Here we consider 12 crystals that contain caesium and report their volume per atom and degree of spin polarisation near the Fermi level, which were calculated at the PBE level with VASP.

```json
[
  {"crystal": "CsCuCl3 (P6_3/mmc)", "volume per atom (Å³)": 28.19, "degree of spin polarisation (%)": 98.53},
  {"crystal": "CsMn2B2 (I4/mmm)", "volume per atom (Å³)": 19.72, "degree of spin polarisation (%)": 17.81},
  {"crystal": "Cs2MoBr3Cl3 (R3m)", "volume per atom (Å³)": 35.45, "degree of spin polarisation (%)": 100.00},
  {"crystal": "CsMn2P2 (I4/mmm)", "volume per atom (Å³)": 21.56, "degree of spin polarisation (%)": 67.21},
  {"crystal": "Cs2NaMnF6 (Fm-3m)", "volume per atom (Å³)": 17.40, "degree of spin polarisation (%)": 100.00},
  {"crystal": "Cs2IrI3Cl3 (R3m)", "volume per atom (Å³)": 39.62, "degree of spin polarisation (%)": 78.36},
  {"crystal": "Cs2MoCl6 (Fm-3m)", "volume per atom (Å³)": 32.89, "degree of spin polarisation (%)": 100.00},
  {"crystal": "CsCoCl3 (P6_3/mmc)", "volume per atom (Å³)": 28.05, "degree of spin polarisation (%)": 99.91},
  {"crystal": "CsKFe4As4 (Cmmm)", "volume per atom (Å³)": 21.21, "degree of spin polarisation (%)": 66.22},
  {"crystal": "Cs2TlNiF6 (Fm-3m)", "volume per atom (Å³)": 18.95, "degree of spin polarisation (%)": 99.40},
  {"crystal": "Cs2MnCuI6 (P-3m1)", "volume per atom (Å³)": 40.26, "degree of spin polarisation (%)": 75.86},
  {"crystal": "CsTiSeO (Pmm2)", "volume per atom (Å³)": 27.56, "degree of spin polarisation (%)": 90.45}
]
```

Averaged over the 4 crystals that contain manganese, the degree of spin polarisation near the Fermi level is 65.22 %, while the remaining crystals average 91.61 %. Knowing the volume per atom of a crystal in this set says little about its degree of spin polarisation near the Fermi level.

As a rule, PBE slightly overestimates volumes, which makes the resulting densities slightly too low.